**Density of states near the Fermi level and work function for a set of films that contain germanium**

Below are calculated values of the density of states near the Fermi level and work function for 13 films that contain germanium. The method is PBEsol, and the program is GPAW.

| crystal | crystal structure | film | DOS within 0.2 eV of the Fermi level (states/eV per atom) | work function (eV) |
|---|---|---|---|---|
| Al3Au4Ge(001) | – | 12 Å, Ge at the surface | 0.3 | 4.5 |
| PdRuSiGe(100) | P2_1 | 14.4 Å | 0.3 | 4.4 |
| AlW2Ge3(101) | – | 12 Å, Al at the surface | 0.6 | 4.4 |
| CoPdGe2(100) | Pmn2_1 | 5.1 Å | 0.7 | 4.6 |
| NiPtSiGe(010) | P2_1/m | 7.0 Å | 0.4 | 4.8 |
| TiSiGe(001) | P2/c | 8.6 Å | 0.7 | 4.0 |
| Si13Ge2C5(11-20) | – | 8 Å, Ge at the surface | 0.3 | 4.5 |
| RuGe2(111) | fluorite | 16.9 Å | 0.7 | 4.6 |
| Si3GeC6(001) | – | 8 Å, Ge at the surface | 0.3 | 4.8 |
| Ti2Si2GeC(001) | – | 9 Å, C at the surface | 0.5 | 4.2 |
| ZrGe(100) | NiAs type | 5.6 Å | 1.1 | 4.0 |
| Co3Ge2(11-20) | P-6m2 | 7.8 Å | 1.1 | 4.9 |
| TiRuGe(001) | – | 12 Å, Ti at the surface | 0.5 | 3.9 |

The density of states near the Fermi level does not follow the work function in any clear way in this table. The work function ranges from 3.9 eV for TiRuGe(001) to 4.9 eV for Co3Ge2(11-20). The mean work function is 4.0 eV for the 3 crystals that contain titanium. It is 4.5 eV for the remaining crystals.